# Results for films that contain sulfur: minimum direct gap, electron affinity and ionisation energy

Below are 12 films that contain sulfur. For each, the minimum direct gap, electron affinity and ionisation energy were calculated with PBE0@PBE, using GPAW 26.7.0. A prior relaxation with PBE provided the crystal structures.

| crystal | crystal structure | film | minimum direct gap (eV) | electron affinity (eV) | ionisation energy (eV) |
|---|---|---|---|---|---|
| ZnS(10-10) | P6_3mc | 11.1 Å | 2.754 | 3.543 | 6.3 |
| SnS2(110) | I-42d | 10.8 Å | 3.282 | 4.460 | 7.7 |
| SrCaTeS(11-20) | R3m | 6.6 Å | 2.829 | 2.124 | 5.0 |
| SnS(110) | Pnma | 5.7 Å | 2.322 | 3.922 | 6.0 |
| SrS(110) | rock salt | 12.9 Å | 3.853 | 1.387 | 5.2 |
| Zn3SO2(110) | Cmc2_1 | 5.2 Å | 4.257 | 3.713 | 7.8 |
| La2SO2(11-20) | P-3m1 | 6.1 Å | 4.212 | 1.004 | 5.1 |
| CdHgS2(11-20) | R3m | 6.3 Å | 2.813 | 3.948 | 6.8 |
| AlAgSeS(010) | Cc | 8.3 Å | 3.624 | 3.417 | 6.9 |
| Ge4Se5S3(100) | C2 | 10.2 Å | 2.856 | 3.779 | 6.6 |
| AgGaS2(110) | I-42d | 4.1 Å | 4.479 | 3.265 | 7.5 |
| Ba4In2Te2S5(100) | P4/mbm | 8.5 Å | 3.701 | 2.240 | 5.9 |

Among these crystals, the electron affinity of SnS2(110) is largest, namely 4.460 eV. That of La2SO2(11-20) is smallest, namely 1.004 eV. On the whole, the electron affinity is larger where the ionisation energy is higher. This is a tendency, not a law. Compare AgGaS2(110) and SnS(110). The ionisation energy of AgGaS2(110) is higher, at 7.5 eV against 6.0 eV. Yet its electron affinity is smaller: 3.265 eV against 3.922 eV.